The table below lists the electron–phonon coupling constant, volume per atom and basal-plane phonon-limited resistivity at 300 K of 7 crystals of space group P6_322, all calculated with PBEsol in the unnamed plane-wave code.

```
crystal,electron–phonon coupling λ,volume per atom (Å³),basal-plane phonon-limited resistivity at 300 K (μΩ cm)
W3N,0.73,13.064,51.00
Mo3N,0.77,12.903,49.87
ReO3,0.19,11.307,15.89
Zr3N,0.27,17.741,57.63
Ni3N,0.25,9.485,40.25
Mg3N,0.79,16.083,219.60
Ni3C,0.26,9.453,18.26
```

At the top of the range for volume per atom stood Zr3N with 17.741 Å³, and at the bottom stood Ni3C with 9.453 Å³. In most cases, a crystal with a larger volume per atom also showed a higher basal-plane phonon-limited resistivity at 300 K. ReO3 and Ni3N were one exception. Although ReO3 had the larger volume per atom (11.307 Å³, against 9.485 Å³ for Ni3N), its basal-plane phonon-limited resistivity at 300 K of 15.89 μΩ cm was lower than the 40.25 μΩ cm of Ni3N.